For 10 crystals of space group Cm, the table gives longitudinal speed of sound, transverse speed of sound and bulk modulus. The values come from Stillinger-Weber calculations that I run in LAMMPS 22 Jul 2025. Unlike the other columns, the mean atomic mass follows directly from the formula.

| crystal | mean atomic mass (u) | longitudinal speed of sound (km/s) | transverse speed of sound (km/s) | bulk modulus (GPa) |
|---|---|---|---|---|
| ZnCdHg4Te6 | 145 | 2.99 | 1.49 | 44 |
| ZnHg3Te2SeS | 129 | 3.23 | 1.55 | 54 |
| Cd2Hg2Te3Se | 136 | 3.15 | 1.62 | 45 |
| ZnCdHgTe3 | 127 | 3.24 | 1.64 | 46 |
| ZnCd2Hg3Te3Se3 | 126 | 3.33 | 1.72 | 50 |
| ZnCdHg4Se6 | 121 | 3.37 | 1.73 | 55 |
| ZnCdHg4S6 | 98 | 3.90 | 1.97 | 67 |
| Cd8Te6SeS | 111 | 3.62 | 1.98 | 46 |
| Cd4Te2SeS | 102 | 3.80 | 2.11 | 48 |
| Zn4HgSe2S3 | 72 | 4.60 | 2.27 | 77 |

On the whole, the mean atomic mass falls as the transverse speed of sound rises: where the transverse speed of sound is higher, the mean atomic mass tends to be lower. Cd2Hg2Te3Se and ZnHg3Te2SeS go against this: Cd2Hg2Te3Se has the higher transverse speed of sound (1.62 km/s against 1.55 km/s), yet its mean atomic mass is higher, 136 u against 129 u. The mean transverse speed of sound is 1.98 km/s among the crystals that contain sulfur (there are 5) and 1.64 km/s among the others. Take ZnCdHg4S6 1.97 km/s, ZnCdHg4Se6 1.73 km/s, ZnCdHg4Te6 1.49 km/s: one element moves down its group, and each step lowers the transverse speed of sound. Of all the crystals here, Zn4HgSe2S3 comes out with the highest transverse speed of sound (2.27 km/s), while ZnCdHg4Te6 has the lowest (1.49 km/s).